# Work function and density of states near the Fermi level of films that contain gold

This entry holds the work function and density of states near the Fermi level of 13 films that contain gold, as calculated with PBE in CP2K 2026.2. These calculations start from structures relaxed earlier with PBEsol.

```
crystal         crystal structure                     film  work function (eV)  DOS within 0.2 eV of the Fermi level (states/eV per atom)
AgAu(101)                  P4/mmm                   14.1 Å                 4.9                                                      0.260
LiAuAsCl(010)                Pmmn                   11.9 Å                 4.8                                                      0.225
MgZnAu2(110)                    –   9 Å, Zn at the surface                 4.7                                                      0.361
Ag2Au3(111)                     –  12 Å, Ag at the surface                 4.6                                                      0.290
AlAuHg(001)                     –   9 Å, Hg at the surface                 4.5                                                      0.387
MgCdAu2(110)                    –   9 Å, Cd at the surface                 4.5                                                      0.333
CuAuSn2(11-20)              P-3m1                    6.3 Å                 4.4                                                      0.542
AuSn4(001)                   Ccce                    9.7 Å                 4.4                                                      0.437
Ti3Au(111)             Cu3Au type                   13.9 Å                 4.3                                                      1.589
Ga3InAu2(111)                   –  14 Å, In at the surface                 3.9                                                      0.396
HfMnAu(001)                     –  12 Å, Mn at the surface                 3.5                                                      0.685
Li3Au(110)                  Fm-3m                   11.0 Å                 3.3                                                      0.395
YMgAu2(110)                     –    9 Å, Y at the surface                 3.0                                                      0.537
```

- Crystals with a larger work function tend to have a lower density of states near the Fermi level, though not in every case.
- For CuAuSn2(11-20) and Li3Au(110) the order is different: CuAuSn2(11-20) has the larger work function (4.4 eV versus 3.3 eV), while its density of states near the Fermi level (0.542 states/eV per atom) is higher than that of Li3Au(110) (0.395 states/eV per atom).
- Comparing Ti3Au(111) with YMgAu2(110) gives one more exception. The density of states near the Fermi level of Ti3Au(111) is higher than that of YMgAu2(110) (1.589 states/eV per atom and 0.537 states/eV per atom), even though Ti3Au(111) has the larger work function (4.3 eV and 3.0 eV).
- The highest density of states near the Fermi level in the table belongs to Ti3Au(111) (1.589 states/eV per atom), the lowest to LiAuAsCl(010) (0.225 states/eV per atom).